Calculated mean nearest-neighbour distance, density and lattice parameter c for crystals of space group Cmmm

The table lists mean nearest-neighbour distance, density and lattice parameter c for 6 crystals of space group Cmmm, calculated with MS-PBEl in VASP 6.6.1.

| crystal | mean nearest-neighbour distance (Å) | density (g/cm³) | c (Å) |
|---|---|---|---|
| InWO4 | 1.99 | 8.13 | 3.05 |
| VW | 2.63 | 13.38 | 4.26 |
| TiW | 2.73 | 12.07 | 4.45 |
| TaW | 2.77 | 18.27 | 4.51 |
| WMoSi2Ge2 | 2.62 | 9.39 | 4.60 |
| TaWSi2Ge2 | 2.67 | 10.67 | 4.65 |

TaW has the largest mean nearest-neighbour distance in the table, 2.77 Å, and InWO4 the smallest, 1.99 Å. Where the density is higher, the mean nearest-neighbour distance is usually larger too. The trend breaks for VW and TiW. Although the density of VW is higher, at 13.38 g/cm³ against 12.07 g/cm³, its mean nearest-neighbour distance of 2.63 Å is smaller than the 2.73 Å of TiW.